# Calculated band gap and surface energy of films with (11-20) faces

A table of 14 films with (11-20) faces is given below, with the band gap and surface energy of each. These quantities were computed with LDA, and GPAW was used for the calculations.

```json
[
  {"crystal": "K2BrCl(11-20)", "crystal structure": "R-3m", "film": "8.8 Å", "band gap (eV)": 4.07, "surface energy (J/m²)": 0.32},
  {"crystal": "Zn2CdTe3(11-20)", "crystal structure": "P3m1", "film": "8.7 Å", "band gap (eV)": 1.62, "surface energy (J/m²)": 0.37},
  {"crystal": "BaSrCuBrO2(11-20)", "crystal structure": "R3m", "film": "4.1 Å", "band gap (eV)": 1.56, "surface energy (J/m²)": 0.60},
  {"crystal": "Ga2AsP(11-20)", "crystal structure": "P3m1", "film": "7.8 Å", "band gap (eV)": 1.47, "surface energy (J/m²)": 0.77},
  {"crystal": "Ga2GeTe(11-20)", "crystal structure": "R3m", "film": "4.2 Å", "band gap (eV)": 1.07, "surface energy (J/m²)": 0.53},
  {"crystal": "Hg2TeSe(11-20)", "crystal structure": "P3m1", "film": "8.8 Å", "band gap (eV)": 0.76, "surface energy (J/m²)": 0.21},
  {"crystal": "Hg3TeS2(11-20)", "crystal structure": "P3m1", "film": "8.5 Å", "band gap (eV)": 0.65, "surface energy (J/m²)": 0.24},
  {"crystal": "HfSiC2(11-20)", "crystal structure": "P3m1", "film": "5.0 Å", "band gap (eV)": 0.45, "surface energy (J/m²)": 2.01},
  {"crystal": "InAg2(11-20)", "crystal structure": "R3m", "film": "4.5 Å", "band gap (eV)": 0.00, "surface energy (J/m²)": 1.00},
  {"crystal": "MoP(11-20)", "crystal structure": "WC type", "film": "9.6 Å", "band gap (eV)": 0.00, "surface energy (J/m²)": 2.87},
  {"crystal": "TaNbC2(11-20)", "crystal structure": "P-6m2", "film": "6.0 Å", "band gap (eV)": 0.00, "surface energy (J/m²)": 2.90},
  {"crystal": "BeSnAs2(11-20)", "crystal structure": "R3m", "film": "5.9 Å", "band gap (eV)": 0.00, "surface energy (J/m²)": 0.83},
  {"crystal": "AlInSbN(11-20)", "crystal structure": "R3m", "film": "5.8 Å", "band gap (eV)": 0.00, "surface energy (J/m²)": 0.59},
  {"crystal": "SiC(11-20)", "crystal structure": "R-3m", "film": "9.2 Å", "band gap (eV)": 0.00, "surface energy (J/m²)": 2.74}
]
```

The lowest surface energy in this set, 0.21 J/m², belongs to Hg2TeSe(11-20), and the highest surface energy, 2.90 J/m², belongs to TaNbC2(11-20). As a rule, crystals with a higher surface energy are seen to have a smaller band gap, although there are exceptions. The trend does not hold everywhere. Compared with Hg3TeS2(11-20), BaSrCuBrO2(11-20) has a higher surface energy (0.60 J/m² against 0.24 J/m²), but its band gap is larger (1.56 eV against 0.65 eV). A second case of this kind is given by HfSiC2(11-20) and AlInSbN(11-20). The surface energy is 2.01 J/m² for HfSiC2(11-20) and 0.59 J/m² for AlInSbN(11-20), so it is higher for HfSiC2(11-20). The band gap, however, is 0.45 eV for HfSiC2(11-20) and 0.00 eV for AlInSbN(11-20), which means that it is larger for HfSiC2(11-20). When the mean surface energy is taken separately, 2.55 J/m² is obtained for the 3 crystals that contain carbon and 0.76 J/m² for the others.